**Calculated change in volume per atom, distance to the site's neighbours and maximum gap near the Fermi level for fluorine-doped crystals**

Calculations with PBEsol in the unnamed plane-wave code provide the change in volume per atom, distance to the site's neighbours and maximum gap near the Fermi level of 16 fluorine-doped crystals, which are given in the table below.

| crystal | crystal structure | defect | change in volume (%) | mean distance to neighbours (Å) | max. gap near the Fermi level (eV) |
|---|---|---|---|---|---|
| Ba3HfTi2O9 | Cmm2 | F-doped, cell of 30 atoms | −0.260 | 2.1204 | 2.36 |
| Ba2ZrTiO6 | P4mm | F-doped, cell of 40 atoms | −0.067 | 2.2336 | 2.43 |
| LiNbO3 | R3c | F-doped, cell of 40 atoms | 0.689 | 2.2053 | 3.02 |
| MgZnO2 | R-3m | F-doped, −1.5% biaxial strain in the (0001) plane, cell of 52 atoms | 1.085 | 2.2319 | 2.47 |
| ZnO | P4_2/mnm | F-doped, +3% biaxial strain in the (001) plane, cell of 32 atoms | 1.135 | 2.2023 | 0.54 |
| VAg3O4 | C2/c | F-doped, cell of 32 atoms | 1.202 | 1.8250 | 0.59 |
| YScSiO5 | C2 | F-doped, cell of 32 atoms | 1.287 | 1.6843 | 4.52 |
| In2O3 | Ia-3 | F-doped, cell of 40 atoms | 1.288 | 2.3391 | 0.87 |
| MgZn3O4 | Cm | F-doped, −2.4% biaxial strain in the (11-20) plane, cell of 32 atoms | 1.393 | 2.1268 | 0.88 |
| GaCuO2 | P6_3/mmc | F-doped, cell of 32 atoms | 2.183 | 2.0900 | 0.53 |
| SnO2 | I4_1/amd | F-doped, cell of 30 atoms | 2.418 | 2.2572 | 1.19 |
| Ag4SO | P-43m | F-doped, cell of 24 atoms | 2.761 | 2.2200 | 0.23 |
| GeO2 | P3_121 | F-doped, cell of 27 atoms | 2.841 | 1.9367 | 2.89 |
| CdHClO | P6_3mc | F-doped, cell of 32 atoms | 3.630 | 1.0288 | 2.15 |
| Li7BiO6 | R3 | F-doped, cell of 28 atoms | 3.662 | 2.0839 | 1.92 |
| SiGeO4 | Cmmm | F-doped, cell of 24 atoms | 3.865 | 2.0083 | 2.15 |

F-doped YScSiO5 shows the largest maximum gap near the Fermi level in the table (4.52 eV), while the smallest belongs to F-doped Ag4SO (0.23 eV). In this table, the change in volume per atom and the maximum gap near the Fermi level show no clear relation. Although the change in volume per atom is almost equal for F-doped YScSiO5 (1.287 %) and F-doped In2O3 (1.288 %), the maximum gap near the Fermi level differs markedly, at 4.52 eV against 0.87 eV.